We calculated volume per atom and lattice thermal conductivity at 300 K for 6 crystals that contain antimony with r2SCAN, using the unnamed plane-wave code. The table gives the results.

```
crystal           volume per atom (Å³)  lattice thermal conductivity at 300 K (W/(m K))
AlGaIn2Sb4 (R3m)                  32.1                                             14.4
Ga6SbAs4P (P3m1)                  23.3                                             23.6
Ga7Sb3As4 (R3m)                   25.3                                             19.3
Al5Sb3P2 (R3m)                    25.7                                             26.7
Ga2InSb3 (Imm2)                   30.8                                             15.9
Ga8Sb7P (F-43m)                   27.7                                             21.2
```

Crystals with a larger volume per atom mostly have a lower lattice thermal conductivity at 300 K. Al5Sb3P2 departs from this. Its volume per atom is larger than that of Ga6SbAs4P (25.7 Å³ against 23.3 Å³), yet its lattice thermal conductivity at 300 K is higher (26.7 W/(m K) against 23.6 W/(m K)). Of the crystals listed, 3 contain phosphorus. Their mean volume per atom is 25.6 Å³, compared with 29.4 Å³ for the others.